Calculated surface energy and mean nearest-neighbour distance of films with (11-20) faces

For 13 films with (11-20) faces, the table gives the surface energy and mean nearest-neighbour distance obtained from PET-MAD-S 1.6 calculations in UPET 0.3.1.

```
crystal          crystal structure    film  surface energy (J/m²)  mean nearest-neighbour distance (Å)
Cd2NF(11-20)                  R-3m   3.5 Å                   0.94                                2.212
Mg3ZnSe4(11-20)               R-3m   9.6 Å                   0.73                                2.527
SnC(11-20)                    R-3m   7.1 Å                   0.59                                1.816
Cs2PdC2(11-20)               P-3m1  11.5 Å                   0.26                                2.145
ScInN2(11-20)                 P3m1   5.3 Å                   1.66                                2.060
IrRu(11-20)                   R-3m   4.0 Å                   3.06                                2.495
Li4IN(11-20)                  R-3m   7.7 Å                   0.22                                2.087
BeGeAs2(11-20)                 R3m   3.8 Å                   0.68                                2.242
MgTe(11-20)              NiAs type  10.5 Å                   0.48                                2.855
HfSiC2(11-20)                  R3m   9.8 Å                   1.52                                1.923
KPtS6I(11-20)                 P312   9.2 Å                   0.10                                2.357
Si2GeC(11-20)                 P3m1   5.1 Å                   0.71                                1.980
Sr2NF(11-20)                  R-3m   7.6 Å                   0.98                                2.429
```

Across this set, the mean nearest-neighbour distance does not follow the surface energy in any clear way. At 2.855 Å, the mean nearest-neighbour distance of MgTe(11-20) is the largest in the set. That of SnC(11-20), 1.816 Å, is the smallest.